Crystals that contain nitrogen: effective electron mass and formation energy

Listed: effective electron mass and formation energy of 10 crystals that contain nitrogen. All values were calculated with r2SCAN in VASP.

```
crystal	structure	electron mass (mₑ)	formation energy (eV/atom)
Ge3N4	Fd-3m	0.38	-0.09
AlGa4In3N8	Pm	0.14	-0.53
Al4AsP2N	R3m	0.19	-0.65
ScGaBN3	P3m1	0.27	-0.76
Ga2B3N5	Cm	0.44	-0.80
Sc2AlIn3N6	C2/m	0.23	-0.87
YScInN3	Imm2	0.42	-1.35
Sc4AlBN6	P3m1	0.35	-1.45
Sc5Al3N8	P3m1	0.63	-1.79
La3Si2N3O4	I-4m2	0.50	-2.48
```

The highest formation energy in the table is found for Ge3N4 (-0.09 eV/atom), the lowest for La3Si2N3O4 (-2.48 eV/atom). As a rule, the effective electron mass falls as the formation energy rises in this table. An exception is Ge3N4: its formation energy is higher than that of Sc2AlIn3N6 (-0.09 eV/atom against -0.87 eV/atom), yet its effective electron mass is larger (0.38 mₑ against 0.23 mₑ).